# Crystals that contain germanium, calculated band gaps

Band gaps were calculated for 8 crystals that contain germanium with LDA in Quantum ESPRESSO 7.5 and are collected below. Before the runs, all structures had been relaxed with rVV10. The mean atomic mass column comes from the formula, not from the calculations.

| crystal | band gap (eV) | mean atomic mass (u) |
|---|---|---|
| Ge5C7 (P3m1) | 0.0 | 37.27 |
| ScGe2SbS5 (P3m1) | 0.8 | 52.48 |
| GeSnO2 (P4mm) | 0.9 | 55.83 |
| PtGeSe2S2 (P2/m) | 0.2 | 81.63 |
| CdGeSe2 (P-6m2) | 0.0 | 85.75 |
| HgGe2Br6 (P-3m1) | 1.6 | 91.70 |
| V2Ge2Te5 (P-3m1) | 0.0 | 98.35 |
| HgGeSe2 (P-6m2) | 0.0 | 107.79 |

Mean atomic mass versus band gap: no discernible pattern. 3 crystals contain selenium. Their mean band gap is 0.1 eV, against 0.7 eV for the rest.